Calculated quantities: change in volume per atom, distance to the site's neighbours and maximum atomic spin moment. Set: 11 point defects in crystals that contain aluminium. Method: PBE. Program: unnamed code.

| crystal | crystal structure | defect | change in volume (%) | mean distance to neighbours (Å) | max. spin moment of an atom (μB) |
|---|---|---|---|---|---|
| AlGa2B2N5 | Imm2 | C-doped, cell of 50 atoms | 0.629 | 1.618 | 0.3 |
| Al2Fe3Mo3C2 | P-4m2 | 8.33% Cr | -1.082 | 1.899 | 1.7 |
| ZnAl6SiN8 | Pm | C-doped, cell of 32 atoms | 0.976 | 1.979 | 0.3 |
| GaAlN2 | P3m1 | 12.5% Mn, +2% biaxial strain in the (0001) plane | -0.105 | 1.996 | 3.0 |
| V2AlO4 | I4_1/amd | Mo-doped, cell of 28 atoms | 0.596 | 2.142 | 1.7 |
| Sc3AlGa2N6 | Cm | C-doped, cell of 36 atoms | -1.003 | 2.146 | 0.3 |
| YSc2Al2InN6 | P1 | 5.56% C | 0.498 | 2.160 | 0.4 |
| AlN | zinc blende | Cd-doped, cell of 54 atoms | 1.699 | 2.164 | 0.1 |
| InAlN2 | Cm | Si-doped, cell of 36 atoms | 4.679 | 2.363 | 0.2 |
| Al2S3 | Cc | I-doped, cell of 30 atoms | 4.234 | 2.756 | 0.2 |
| Al7Co4Cu3 | P3m1 | 11.1% Cd | 2.199 | 2.838 | 1.5 |

On the whole, change in volume per atom follows distance to the site's neighbours. Entries with a larger distance to the site's neighbours mostly show a larger change in volume per atom. Compare C-doped Sc3AlGa2N6 (distance to the site's neighbours 2.146 Å, change in volume per atom -1.003 %) with C-doped AlGa2B2N5 (distance to the site's neighbours 1.618 Å, change in volume per atom 0.629 %). Here the crystal with the larger distance to the site's neighbours has the smaller change in volume per atom. The comparison of YSc2Al2InN6 with 5.56% C with C-doped ZnAl6SiN8 gives a further deviation. Although the distance to the site's neighbours of YSc2Al2InN6 with 5.56% C is larger (2.160 Å against 1.979 Å), the change in volume per atom of YSc2Al2InN6 with 5.56% C is smaller (0.498 % against 0.976 %). The distance to the site's neighbours is almost equal for C-doped Sc3AlGa2N6 (2.146 Å) and Cd-doped AlN (2.164 Å). The change in volume per atom, however, differs clearly: -1.003 % against 1.699 %. The 3 crystals that contain gallium have a mean change in volume per atom of -0.160 %. The others have a mean of 1.725 %.